The formation energy, mean nearest-neighbour distance and density of 7 crystals of space group P-6 are tabulated below. I obtained them from calculations with PBEsol, carried out in VASP. Mean atomic mass is fixed by the formula, so it is not a result of these calculations.

```
crystal      formation energy (eV/atom)  mean nearest-neighbour distance (Å)  density (g/cm³)  mean atomic mass (u)
LaYBr6                            −2.11                               2.9812            5.071                    88
Ca2AlCd2As                        −0.52                               2.8731            4.881                    68
Hf3ZnGa3Co2                       −0.56                               2.5271           11.239                   103
Ta3Co3SiGe2                       −0.50                               2.4249           12.195                    99
Mg5Co9As7                         −0.37                               2.3797            6.826                    56
Ge3Sn3P2N6                         0.19                               1.9719            4.911                    51
Sc3V3N8                           −1.12                               1.8197            3.324                    29
```

The density ranges from 3.324 g/cm³ for Sc3V3N8 to 12.195 g/cm³ for Ta3Co3SiGe2. Crystals with a higher mean atomic mass tend to have a higher density as well, though not in every case. An example against the trend: LaYBr6 has a higher mean atomic mass than Mg5Co9As7, 88 u compared with 56 u, and still a lower density, 5.071 g/cm³ compared with 6.826 g/cm³. The volume per atom of LaYBr6 is 28.95 Å³, while that of Mg5Co9As7 is 13.63 Å³. This is why LaYBr6 is less dense than Mg5Co9As7 despite its heavier atoms. I split the table into the 3 crystals that contain cobalt and the remainder. The mean density is 10.087 g/cm³ in the first group and 4.547 g/cm³ in the second.